For 12 magnesium vacancies I calculated the maximum shift of a host atom, defect formation energy and outward shift of the neighbours with MACE-MPA-0, using MACE, and the following table sets out the results.

| crystal | crystal structure | defect | max. shift of a host atom (Å) | defect formation energy (eV) | mean outward shift of neighbours (Å) |
|---|---|---|---|---|---|
| LaMg7 | P4/mmm | Mg vacancy (site 3 of 4), +2% biaxial strain in the (001) plane, cell of 63 atoms | 0.28 | 0.143 | -0.28 |
| MgIn2O4 | spinel | Mg vacancy, cell of 27 atoms | 0.13 | 8.057 | 0.12 |
| MgZnO2 | Pmc2_1 | Mg vacancy, cell of 31 atoms | 0.48 | 6.707 | 0.25 |
| MgCdCl4 | – | Mg vacancy, sheet, cell of 23 atoms | 0.54 | 6.514 | 0.25 |
| MgGa2O4 | Imma | Mg vacancy, cell of 27 atoms | 0.10 | 8.468 | 0.09 |
| Mg6Te2SeS3 | Pmm2 | Mg vacancy (site 2 of 6), cell of 23 atoms | 0.19 | 4.351 | 0.09 |
| MgHgS2 | R3m | Mg vacancy, cell of 27 atoms | 0.21 | 4.637 | -0.03 |
| Mg4TeSe3 | Cm | Mg vacancy (site 2 of 4), cell of 31 atoms | 0.31 | 2.966 | -0.20 |
| Mg14ZnAl | Amm2 | Mg vacancy (site 5 of 7), cell of 31 atoms | 0.28 | 0.810 | -0.04 |
| YbMg2Bi2 | P-3m1 | Mg vacancy, −1.2% biaxial strain in the (0001) plane, cell of 29 atoms | 0.21 | 1.370 | -0.12 |
| YMgAg | P-62m | Mg vacancy (9-fold site), cell of 26 atoms | 0.82 | 0.822 | -0.24 |
| Mg2ZnCdS4 | R3m | Mg vacancy (site 2 of 2), cell of 31 atoms | 0.13 | 4.913 | -0.03 |

- Broadly, I see outward shift of the neighbours and defect formation energy rising and falling together here, in the sense that a larger outward shift of the neighbours tends to come with a higher defect formation energy.
- Not every pair fits. For the Mg vacancy in MgCdCl4 and the Mg vacancy in MgGa2O4 the outward shift of the neighbours is 0.25 Å and 0.09 Å, the defect formation energy 6.514 eV and 8.468 eV, so the Mg vacancy in MgCdCl4 has the lower defect formation energy in spite of its larger outward shift of the neighbours.
- Of the crystals in the table, the Mg vacancy in MgGa2O4 has the highest defect formation energy (8.468 eV) and the Mg vacancy in LaMg7 the lowest (0.143 eV).

Every defect considered is neutral, and I measure its energy against the pure elements as the source and sink of atoms.